**Comparing point defects in crystals that contain antimony by outward shift of the neighbours and maximum shift of a host atom**

For 8 point defects in crystals that contain antimony, we calculated the outward shift of the neighbours and maximum shift of a host atom with r2SCAN, using VASP 6.6.1, and gathered the results in the table.

| crystal | crystal structure | defect | mean outward shift of neighbours (Å) | max. shift of a host atom (Å) |
|---|---|---|---|---|
| Al4Sb3As | I-42m | Sb-on-Al antisite, cell of 32 atoms | 0.264 | 0.548 |
| Al4SbP3 | Amm2 | Sb-on-Al antisite (next to 2 P and 2 Sb), cell of 32 atoms | 0.236 | 0.355 |
| CoSb3 | Im-3 | Sb-on-Co antisite, cell of 32 atoms | 0.300 | 0.329 |
| Al6GaSb2As5 | R3m | Al vacancy (site 6 of 6), cell of 41 atoms | −0.057 | 0.230 |
| In2SbP | P3m1 | In-on-Sb antisite (site 2 of 2), cell of 32 atoms | −0.031 | 0.121 |
| AlGa2Sb2P | P3m1 | Al-on-Sb antisite (next to 1 Al and 3 Ga), cell of 24 atoms | −0.074 | 0.116 |
| Al5Ga3Sb8 | Cm | Al-on-Sb antisite (site 6 of 6), cell of 32 atoms | −0.085 | 0.114 |
| Ga7SbAs5P | R3m | P-on-As antisite (site 3 of 5), cell of 42 atoms | −0.065 | 0.074 |

Of all the crystals here, the Sb-on-Co antisite in CoSb3 has the largest outward shift of the neighbours (0.300 Å) and the Al-on-Sb antisite in Al5Ga3Sb8 the smallest (−0.085 Å). There is a clear tendency here for a larger maximum shift of a host atom to come with a larger outward shift of the neighbours. Compare the Sb-on-Al antisite in Al4Sb3As with the Sb-on-Co antisite in CoSb3. The Sb-on-Al antisite in Al4Sb3As has a larger maximum shift of a host atom, 0.548 Å against 0.329 Å, and still its outward shift of the neighbours, at 0.264 Å, is smaller than that of the Sb-on-Co antisite in CoSb3, at 0.300 Å. Averaged over the 4 crystals that contain gallium, the outward shift of the neighbours is −0.070 Å. Averaged over all the others, it is 0.192 Å.